# Crystals that contain indium: shear modulus, density and volume per atom

This page collects 11 crystals that contain indium together with their shear modulus, density and volume per atom, which we calculated with PET-OMat-S using UPET 0.3.1.

| crystal | shear modulus (GPa) | density (g/cm³) | volume per atom (Å³) |
|---|---|---|---|
| In2SbP (R3m) | 20.6 | 5.061 | 31.4 |
| GaIn3N4 (Amm2) | 63.6 | 6.518 | 15.0 |
| GaInAg2Te4 (Ama2) | 11.6 | 5.605 | 33.7 |
| YIn3N4 (Cmmm) | 85.6 | 7.534 | 13.5 |
| InSn5 (F222) | 8.6 | 6.962 | 28.2 |
| Y2Sc2InN5 (R3m) | 105.7 | 5.746 | 13.1 |
| AlGaInSb3 (Imm2) | 23.1 | 4.961 | 32.2 |
| AlIn6Sb3As4 (R3m) | 22.0 | 5.173 | 31.7 |
| In3Ni6CuAg2 (P-6m2) | 35.5 | 8.327 | 16.2 |
| GaIn3BiAs3 (Amm2) | 19.0 | 5.731 | 30.7 |
| Al2Ga2InAs5 (R3m) | 34.7 | 4.567 | 24.8 |

The volume per atom and the shear modulus broadly move in opposite directions here, with a larger volume per atom typically paired with a lower shear modulus. The tendency does not hold for AlGaInSb3 and InSn5. Although the volume per atom of AlGaInSb3 is larger (32.2 Å³ against 28.2 Å³), its shear modulus is higher than that of InSn5 (23.1 GPa against 8.6 GPa). If we separate out the 3 crystals that contain nitrogen, their mean shear modulus is 85.0 GPa, against 21.9 GPa for the remainder of the table. The highest shear modulus in the table belongs to Y2Sc2InN5 (105.7 GPa), and the lowest to InSn5 (8.6 GPa).